### Calculated volume per atom and density of crystals that contain molybdenum

I've put the volume per atom and density of 9 crystals that contain molybdenum into the table below. The figures come from r2SCAN calculations run in the unnamed code. The mean atomic mass isn't a calculated result, of course: it follows directly from the formula.

| crystal | mean atomic mass (u) | volume per atom (Å³) | density (g/cm³) |
|---|---|---|---|
| TaW2MoCN3 (P3m1) | 87.33 | 10.346 | 14.0 |
| W3Mo5N8 (Pmm2) | 71.46 | 10.026 | 11.8 |
| Ru3Mo (P-6m2) | 99.79 | 14.023 | 11.8 |
| TaMo3N4 (P-6m2) | 65.60 | 10.192 | 10.7 |
| Ti2PtMo (Heusler) | 96.69 | 15.315 | 10.5 |
| TiMo8 (I4/mmm) | 90.61 | 15.636 | 9.6 |
| Cr2MoGe6 (C222) | 70.64 | 14.140 | 8.3 |
| MoSiGe (Fdd2) | 65.55 | 14.209 | 7.7 |
| WMo2S9 (P-3m1) | 55.36 | 25.364 | 3.6 |

In most cases a higher density goes with a smaller volume per atom, although there are exceptions. Take Ti2PtMo and Cr2MoGe6, which do not fit: the density of Ti2PtMo is higher (10.5 g/cm³, against 8.3 g/cm³ for Cr2MoGe6), whilst its volume per atom is larger (15.315 Å³, against 14.140 Å³). Although Ti2PtMo has more volume per atom than Cr2MoGe6, it is still denser, because its mean atomic mass is higher: 96.69 u compared with 70.64 u. If you take the 3 crystals that contain nitrogen, their mean volume per atom comes to 10.188 Å³, against 16.448 Å³ for the remainder.